Calculated surface energy, work function, density of states near the Fermi level and mean nearest-neighbour distance for films that contain tantalum

For 9 films that contain tantalum, the surface energy, work function, density of states near the Fermi level and mean nearest-neighbour distance were calculated with PBE using GPAW 26.7.0, and the results are collected in the table.

```
crystal          crystal structure    film  surface energy (J/m²)  work function (eV)  DOS within 0.2 eV of the Fermi level (states/eV per atom)  mean nearest-neighbour distance (Å)
TiTaSi2Ge2(100)                 C2   8.6 Å                  1.598                4.32                                                      0.564                               2.6060
TaNbP2(11-20)                P-6m2   5.0 Å                  2.298                4.39                                                      0.965                               2.5085
TaNb2C3(10-10)               P-3m1   5.5 Å                  3.141                4.02                                                      0.364                               2.0530
TaVC2(10-10)                  R-3m   4.4 Å                  3.508                4.46                                                      0.591                               1.9878
Ta2VC3(10-10)                P-3m1   5.4 Å                  3.245                4.20                                                      0.410                               2.0065
ScTaC2(11-20)                 R-3m   6.4 Å                  2.990                3.48                                                      0.191                               2.1046
Ta3B2(100)                  P4/mbm   9.3 Å                  3.320                4.17                                                      0.526                               2.1718
Ta2NbC3(001)                I4/mmm  20.2 Å                  1.421                3.76                                                      0.311                               2.1963
TaMo(010)                     Cmmm  11.6 Å                  2.537                4.63                                                      0.836                               2.7460
```

A higher density of states near the Fermi level tended to go with a larger work function in this set. Against this tendency, TaNbP2(11-20) had a higher density of states near the Fermi level than TaVC2(10-10) (0.965 states/eV per atom against 0.591 states/eV per atom) but a work function that was smaller (4.39 eV against 4.46 eV). The density of states near the Fermi level ranged from 0.191 states/eV per atom for ScTaC2(11-20) to 0.965 states/eV per atom for TaNbP2(11-20), so these two crystals had the lowest and the highest density of states near the Fermi level in the set.